Band gap and mean nearest-neighbour distance of films with (110) faces that contain nitrogen

This table brings together 7 films with (110) faces that contain nitrogen and reports their band gap and mean nearest-neighbour distance, which we compute with LDA in Quantum ESPRESSO 7.5.

| crystal | crystal structure | film | band gap (eV) | mean nearest-neighbour distance (Å) |
|---|---|---|---|---|
| HfTiN2(110) | P4/mmm | 6.5 Å | 0.000 | 2.1005 |
| ZrTi4N5(110) | I4/mmm | 6.4 Å | 0.000 | 2.0366 |
| HfN(110) | rock salt | 9.5 Å | 0.000 | 2.1671 |
| YScAl2N4(110) | – | 8 Å, Y at the surface | 0.218 | 2.0414 |
| Sc3AlInN5(110) | I4mm | 4.4 Å | 0.773 | 2.0675 |
| Sc2InN3(110) | I4/mmm | 4.5 Å | 1.079 | 2.1365 |
| ScAlN2(110) | – | 8 Å, Sc at the surface | 1.215 | 2.0492 |

Averaged over the 4 crystals that contain scandium, the band gap comes to 0.821 eV, compared with 0.000 eV for the rest. We find no clear connection between the mean nearest-neighbour distance and the band gap among these crystals.